We calculated the volume per atom and density of 8 crystals that contain nickel with MACE-MPA-0+D3(BJ), using MACE, and collected the results in the table below. Values of the mean atomic mass were taken from the formula of each crystal rather than from the calculations.

```
crystal,structure,volume per atom (Å³),mean atomic mass (u),density (g/cm³)
NiPtRu2Ge4,Pm,14.74,93.30,10.514
Zr3TiNi4Ge4,P-43m,16.06,70.57,7.295
TiNiCl6,R3,22.89,39.91,2.895
NiCl2,R-3m,20.76,43.20,3.455
K4NiPtH4,P4/mmm,19.61,41.42,3.507
HfNiGe,half-Heusler,16.29,103.27,10.528
Sr2NiTeO6,Immm,14.53,45.75,5.228
ZrNiGe,half-Heusler,16.60,74.18,7.420
```

A higher mean atomic mass was, as a rule, accompanied by a higher density. Against this tendency, the mean atomic mass of NiCl2 (43.20 u) exceeded that of K4NiPtH4 (41.42 u), while the density of NiCl2, at 3.455 g/cm³, was lower than that of K4NiPtH4, at 3.507 g/cm³. The extremes of the density were 10.528 g/cm³ for HfNiGe and 2.895 g/cm³ for TiNiCl6. It should be kept in mind that such calculations did not determine whether each of these crystals can be made, as some are purely hypothetical.